## Crystals that contain nitrogen: minimum direct gaps

Calculations with PBE0@PBE in GPAW 26.7.0 gave minimum direct gaps for 6 crystals that contain nitrogen, as tabulated below. The calculations used structures previously relaxed with PBEsol. The mean atomic mass column is derived from the formula and was not calculated.

```
crystal           mean atomic mass (u)  minimum direct gap (eV)
In3BN4 (P3m1)                     51.4                    1.671
Ga2InBN4 (Cm)                     40.1                    3.069
YAl3N4 (P3m1)                     28.2                    4.540
Al2GaBN4 (I-4)                    23.8                    4.978
AlGaB2N4 (P3m1)                   21.8                    5.945
AlGaB2N4 (P-42m)                  21.8                    5.306
```

Minimum direct gap and mean atomic mass tend to move in opposite directions: where minimum direct gap is larger, mean atomic mass is usually lower.